The table below lists the Debye temperature and mean nearest-neighbour distance of 8 crystals that contain ruthenium, which we calculate with PET-OMAD-S in UPET 0.3.1.

```
crystal     structure  elastic Debye temperature (K)  mean nearest-neighbour distance (Å)
Ti2TaNbRu4     P4/mmm                          354.7                                 2.68
Sc3Rh2Ru        P-3m1                          384.2                                 2.74
ScTiRu2        P4/mmm                          401.2                                 2.68
LaRu3B2        P6/mmm                          404.0                                 2.32
TaAlRu2        P4/mmm                          444.1                                 2.64
CuRu3            Pmm2                          450.8                                 2.58
RuSi        CsCl type                          520.1                                 2.52
HfTiRuN3         P3m1                          595.4                                 2.14
```

In most cases, a higher Debye temperature goes together with a smaller mean nearest-neighbour distance. One departure is seen for CuRu3, whose Debye temperature of 450.8 K is higher than the 404.0 K of LaRu3B2, while its mean nearest-neighbour distance of 2.58 Å is larger than the 2.32 Å of LaRu3B2. For mean nearest-neighbour distance, the values run between 2.14 Å for HfTiRuN3 and 2.74 Å for Sc3Rh2Ru.